### Outward shift of the neighbours and maximum shift of a host atom in a set of point defects in crystals that contain niobium

The table below lists outward shift of the neighbours and maximum shift of a host atom for 12 point defects in crystals that contain niobium, calculated with PBEsol in the unnamed code.

| crystal | crystal structure | defect | mean outward shift of neighbours (Å) | max. shift of a host atom (Å) |
|---|---|---|---|---|
| TiNbAl2Ru4 | R-3m | Nb-on-Ti antisite, cell of 32 atoms | 0.01 | 0.019 |
| Nb3Mo13 | Pm-3m | Mo vacancy (site 1 of 4), cell of 31 atoms | -0.02 | 0.024 |
| Ti2NbSi2 | P4/mbm | Nb-on-Ti antisite, cell of 30 atoms | 0.03 | 0.033 |
| Nb3Sn | Pm-3n | Sn vacancy, cell of 31 atoms | -0.04 | 0.038 |
| Zr3NbC2N2 | R-3m | Zr-on-Nb antisite, cell of 32 atoms | 0.04 | 0.038 |
| Nb3Ag | P2/m | Ag-on-Nb antisite (site 1 of 2), cell of 32 atoms | 0.02 | 0.114 |
| Nb2Al3Ni | P6_3/mmc | Al-on-Ni antisite, cell of 36 atoms | 0.12 | 0.135 |
| Ba2TiNbO6 | P4/mmm | Ti-on-Ba antisite, cell of 30 atoms | -0.01 | 0.157 |
| NbVO5 | Cm | Nb-on-V antisite, cell of 28 atoms | 0.10 | 0.168 |
| NbS2 | – | Nb-on-S antisite, sheet, cell of 36 atoms | 0.07 | 0.195 |
| NaLiNb2O6 | R3 | O vacancy (3-fold site), cell of 39 atoms | 0.11 | 0.199 |
| HfTi2NbO8 | Cmm2 | Ti vacancy (site 2 of 2), cell of 23 atoms | 0.17 | 0.270 |

The maximum shift of a host atom is largest for the Ti vacancy in HfTi2NbO8, with 0.270 Å, and smallest for the Nb-on-Ti antisite in TiNbAl2Ru4, with 0.019 Å. On the whole, the maximum shift of a host atom rises with the outward shift of the neighbours: where the outward shift of the neighbours is larger, the maximum shift of a host atom is mostly larger too. Compare the Zr-on-Nb antisite in Zr3NbC2N2 and the Ti-on-Ba antisite in Ba2TiNbO6: outward shift of the neighbours 0.04 Å and -0.01 Å, maximum shift of a host atom 0.038 Å and 0.157 Å. Here the crystal with the larger outward shift of the neighbours has the smaller maximum shift of a host atom, against the trend. The Nb-on-Ti antisite in TiNbAl2Ru4 likewise does not follow the pattern when set beside the Sn vacancy in Nb3Sn. With 0.01 Å against -0.04 Å, its outward shift of the neighbours is larger, while its maximum shift of a host atom is smaller: 0.019 Å for the Nb-on-Ti antisite in TiNbAl2Ru4 and 0.038 Å for the Sn vacancy in Nb3Sn. Taking the 4 crystals that contain oxygen separately, their mean maximum shift of a host atom comes to 0.199 Å, while the others average 0.074 Å.